The table below lists the gap between filled and empty levels, maximum shift of a host atom and outward shift of the neighbours of 11 selenium vacancies, all calculated with PBE+D3(BJ) in Quantum ESPRESSO.

| crystal | crystal structure | defect | gap between filled and empty levels (eV) | max. shift of a host atom (Å) | mean outward shift of neighbours (Å) |
|---|---|---|---|---|---|
| SiSe2 | P2_1/c | Se vacancy (site 4 of 4), cell of 23 atoms | 1.89 | 0.51 | −0.02 |
| GaIn3Se4 | P3m1 | Se vacancy (site 3 of 4), cell of 31 atoms | 0.40 | 0.28 | −0.28 |
| In4Se3S | P3m1 | Se vacancy (site 2 of 3), cell of 31 atoms | 0.41 | 0.28 | −0.27 |
| InSe | P6_3/mmc | Se vacancy, +1.5% biaxial strain in the (0001) plane, cell of 31 atoms | 0.32 | 0.26 | −0.26 |
| GaIn3Te2Se2 | P3m1 | Se vacancy (next to 3 In), cell of 31 atoms | 0.16 | 0.26 | −0.26 |
| Se | P3_221 | Se vacancy, cell of 26 atoms | 0.00 | 0.26 | −0.22 |
| Bi3Te2Se | P3m1 | Se vacancy (site 2 of 2), cell of 35 atoms | 0.15 | 0.20 | −0.20 |
| Ga3InTeSe3 | P3m1 | Se vacancy (site 1 of 3), −2.4% biaxial strain in the (0001) plane, cell of 31 atoms | 0.09 | 0.18 | −0.17 |
| BiSe | P-3m1 | Se vacancy (site 3 of 3), cell of 35 atoms | 0.00 | 0.17 | −0.17 |
| Sb2Se3 | R-3m | Se vacancy (3-fold site), cell of 34 atoms | 0.23 | 0.16 | −0.13 |
| Bi4Se3 | R-3m | Se vacancy (6-fold site), cell of 27 atoms | 0.04 | 0.15 | −0.11 |

There is a general tendency in the table for a larger maximum shift of a host atom to go along with a larger gap between filled and empty levels. Compare the Se vacancy in Se and the Se vacancy in Sb2Se3: the maximum shift of a host atom is larger for the Se vacancy in Se (0.26 Å, against 0.16 Å), while the gap between filled and empty levels is smaller (0.00 eV, against 0.23 eV).